Each row of the table belongs to one of 19 antimony-doped crystals and shows its substitution energy, change in volume per atom and distance to the site's neighbours, as UPET calculates them with PET-OMat-S+D3(BJ).

```
crystal	crystal structure	defect	substitution energy (eV)	change in volume (%)	mean distance to neighbours (Å)
ZnTe	zinc blende	Sb-doped, cell of 32 atoms	1.3	0.056	2.5569
Mg3Zn3SeS5	P3m1	Sb-doped, cell of 48 atoms	2.9	1.841	2.6246
WMoS4	P-6m2	Sb-doped, +2% biaxial strain in the (0001) plane, cell of 24 atoms	5.1	0.157	2.5305
Hf3SeS5	P3m1	Sb-doped, cell of 36 atoms	3.3	0.954	2.9047
Mo2Se3S	P3m1	Sb-doped, cell of 24 atoms	1.5	1.088	2.7483
Ga4Se3S	P3m1	Sb-doped, cell of 32 atoms	2.0	1.392	2.6038
HfTiPb2O6	P4mm	Sb-doped, cell of 40 atoms	0.8	-0.067	2.1616
Na3Bi	Fm-3m	Sb-doped, cell of 32 atoms	-0.2	-0.799	3.2119
Ga4TeSeS2	P3m1	Sb-doped, cell of 32 atoms	0.9	-0.627	2.6405
CsAuTe	Pmma	Sb-doped, −2.4% biaxial strain in the (001) plane, cell of 24 atoms	1.4	-0.079	2.6200
Si3N4	P6_3/m	Sb-doped, cell of 42 atoms	6.1	2.561	1.9602
Zr2Hf3Se10	P-3m1	Sb-doped, cell of 45 atoms	2.5	0.057	2.8930
SnSeS	P3m1	Sb-doped, −1.2% biaxial strain in the (0001) plane, cell of 27 atoms	1.7	0.853	2.8957
MoTeSe	P-6m2	Sb-doped, cell of 24 atoms	0.8	-0.512	2.7511
TiSnSeS3	P3m1	Sb-doped, cell of 24 atoms	1.8	0.273	2.8398
Hf2Se3S	Pm	Sb-doped, cell of 24 atoms	2.6	0.298	2.9028
KLaTi2O6	P4/mmm	Sb-doped, cell of 40 atoms	5.4	1.276	1.9769
SiPbC2	R3m	Sb-doped, −1% biaxial strain in the (0001) plane, cell of 28 atoms	-1.2	-0.635	2.1098
ZrHf2Se4S2	P3m1	Sb-doped, cell of 36 atoms	2.5	0.283	2.8893
```

The lowest substitution energy belongs to Sb-doped SiPbC2 (−1.2 eV), the highest substitution energy to Sb-doped Si3N4 (6.1 eV). When we move to crystals whose change in volume per atom is larger, the substitution energy mostly becomes higher too. Sb-doped Mo2Se3S runs against this tendency: its change in volume per atom is larger than that of Sb-doped WMoS4 (1.088 % against 0.157 %), yet its substitution energy is lower (1.5 eV against 5.1 eV). The comparison of Sb-doped SnSeS with Sb-doped Zr2Hf3Se10 shows the same kind of departure. With 0.853 % against 0.057 %, Sb-doped SnSeS has the larger change in volume per atom, but its substitution energy of 1.7 eV is lower than that of Sb-doped Zr2Hf3Se10, which is 2.5 eV. All defects here carry no charge, and their energies assume that atoms are exchanged with the pure elements.